## Results for crystals that contain iodine: effective electron mass and band gap

This table contains effective electron mass and band gap of 13 crystals that contain iodine, computed at the r2SCAN+rVV10 level with VASP. All structures had previously been relaxed using PBE+D3(BJ). No calculation is involved in the mean atomic mass, which is fixed by the formula.

\begin{tabular}{lrrr}
\hline
crystal & electron mass (mₑ) & band gap (eV) & mean atomic mass (u) \\
\hline
BiSbI6 (R3) & 0.52 & 2.379 & 136.52 \\
CdGeI4 (Pm) & 0.65 & 2.124 & 115.44 \\
SbSI (Pnma) & 0.35 & 1.825 & 93.57 \\
CdHgI4 (P-4m2) & 0.25 & 1.799 & 136.77 \\
Sb4SeS3I4 (Pm) & 0.36 & 1.671 & 97.48 \\
BiSbSe2I2 (Pmc2\_1) & 0.29 & 1.654 & 123.75 \\
Sb2SeSI2 (Pmc2\_1) & 0.33 & 1.564 & 101.39 \\
AuI (P4\_2/ncm) & 0.52 & 1.484 & 161.94 \\
ZrHfI2N2 (R3m) & 0.86 & 1.016 & 91.92 \\
BiI (C2/m) & 0.17 & 0.827 & 167.94 \\
SnPbI6 (R3) & 0.82 & 0.806 & 135.91 \\
Cd2PI (R3m) & 0.10 & 0.410 & 95.67 \\
AgIO4 (I-42m) & 0.37 & 0.375 & 49.79 \\
\hline
\end{tabular}

In these data, the band gap gives no clear indication of the mean atomic mass. BiSbI6 shows the largest band gap of the table and AgIO4 the smallest.